## Computed ionisation energy and band gap of sheets that contain bismuth

Calculated ionisation energy and band gap for 11 sheets that contain bismuth are given in the table. The calculations used HSE06@PBE as implemented in GPAW. The geometries used here come from an earlier relaxation with PBE+D3(BJ).

```
crystal                form  ionisation energy (eV)  band gap (eV)
LiBiCl4        single layer                     8.1           3.84
BiSbS2I2           2 layers                     6.7           2.29
BiSbI6             2 layers                     6.5           2.84
BiSbSe2I2          2 layers                     6.5           2.03
Bi2Se2S        single layer                     6.3           1.52
Bi2TeSe2           3 layers                     5.7           1.07
Bi3SbTe6       single layer                     5.5           1.37
InBi2SbTe3Se3      2 layers                     5.4           0.74
BiSb3Te2Se4        2 layers                     5.4           0.84
Bi2Te2S            3 layers                     5.1           0.69
Bi2Te3             2 layers                     5.1           0.85
```

There is a general tendency for the ionisation energy to be higher in crystals whose band gap is larger, with some departures. An exception is Bi2Te3: its band gap (0.85 eV) is larger than that of InBi2SbTe3Se3 (0.74 eV), yet its ionisation energy (5.1 eV) is lower than that of InBi2SbTe3Se3 (5.4 eV).